# Films that contain phosphorus: surface energy and mean nearest-neighbour distance

I calculated the surface energy and mean nearest-neighbour distance of 15 films that contain phosphorus with SevenNet-0, running SevenNet, and set out the values in the table below.

```
crystal,crystal structure,film,surface energy (J/m²),mean nearest-neighbour distance (Å)
AgPS3(110),C2/m,11.3 Å,0.018,2.128
In3Sb2P(010),Imm2,20.1 Å,0.283,2.685
SrCaPBr(110),P4/mmm,6.1 Å,0.305,2.972
AlIn4Sb2P3(010),R3m,6.4 Å,0.416,2.562
ZnGeP2(110),I-42d,3.9 Å,0.489,2.298
BaNi2P2(101),I4/mmm,11.3 Å,0.519,2.409
Al5As3P2(11-20),R3m,8.0 Å,0.659,2.388
AlGaAsP(010),Cm,11.8 Å,0.674,2.383
BeSnP2(110),I-42d,5.7 Å,0.710,2.226
CaAgP(10-10),P-62m,12.2 Å,0.780,2.697
Al4GaP5(100),I-4,4.4 Å,0.999,2.320
Nb2AsP(010),Pc,4.8 Å,1.308,2.548
MoP(11-20),WC type,6.5 Å,1.520,2.410
ZrRuP(001),Pnma,14.6 Å,1.625,2.497
CrP(100),Pnma,5.3 Å,2.013,2.291
```

I have looked for a pattern linking mean nearest-neighbour distance and surface energy in these data and found none that is clear. AlGaAsP(010) and MoP(11-20) have nearly the same mean nearest-neighbour distance, 2.383 Å and 2.410 Å, but clearly different surface energies: 0.674 J/m² and 1.520 J/m². Of the crystals in the table, CrP(100) has the highest surface energy, 2.013 J/m², and AgPS3(110) the lowest, 0.018 J/m².